**Calculated ionisation energy, electron affinity and band gap of films with (111) faces**

Calculations with r2SCAN in GPAW gave the ionisation energy, electron affinity and band gap of the 17 films with (111) faces shown below.

| crystal | crystal structure | film | ionisation energy (eV) | electron affinity (eV) | band gap (eV) |
|---|---|---|---|---|---|
| Rb2SnBr6(111) | Fm-3m | 18.4 Å | 6.630 | 4.799 | 1.83 |
| Cu2O(111) | Pn-3m | 9.8 Å | 4.847 | 4.149 | 0.70 |
| Mg2Ge(111) | antifluorite | 14.7 Å | 3.309 | 2.593 | 0.72 |
| Cs2TeI6(111) | Fm-3m | 6.7 Å | 6.028 | 4.066 | 1.96 |
| Cs2SnBr6(111) | Fm-3m | 12.5 Å | 6.567 | 4.521 | 2.05 |
| Si(111) | diamond | 6.3 Å, H-capped | 5.049 | 3.402 | 1.65 |
| BaCl2(111) | fluorite | 16.7 Å | 7.436 | 1.385 | 6.05 |
| Sn(111) | diamond | 15.1 Å, H-capped | 4.634 | 4.429 | 0.20 |
| CaF2(111) | fluorite | 18.8 Å | 8.496 | 0.865 | 7.63 |
| Ag2O(111) | Pn-3m | 5.6 Å | 5.394 | 4.553 | 0.84 |
| Ca2Si(111) | antifluorite | 4.1 Å | 2.801 | 1.920 | 0.88 |
| Cs2SnCl6(111) | Fm-3m | 6.2 Å | 7.138 | 3.613 | 3.53 |
| K2PtBr6(111) | Fm-3m | 6.1 Å | 6.575 | 4.760 | 1.82 |
| Mg2Si(111) | antifluorite | 7.3 Å | 3.461 | 2.454 | 1.01 |
| CaCl2(111) | fluorite | 7.6 Å | 7.732 | 1.881 | 5.85 |
| SrF2(111) | fluorite | 6.6 Å | 8.073 | 0.920 | 7.15 |
| Ba2Si(111) | antifluorite | 13.9 Å | 1.965 | 1.555 | 0.41 |

No crystal in the table exceeds the band gap of CaF2(111), which is 7.63 eV. None falls below that of Sn(111), which is 0.20 eV. Crystals with a larger band gap tend to have a higher ionisation energy as well. The trend does not hold for Ca2Si(111) against Cu2O(111). Although Ca2Si(111) has a larger band gap, 0.88 eV compared with 0.70 eV, its ionisation energy of 2.801 eV is lower than the 4.847 eV of Cu2O(111). For the 3 entries that contain chlorine, the mean band gap comes to 5.14 eV. For the rest it is 2.06 eV.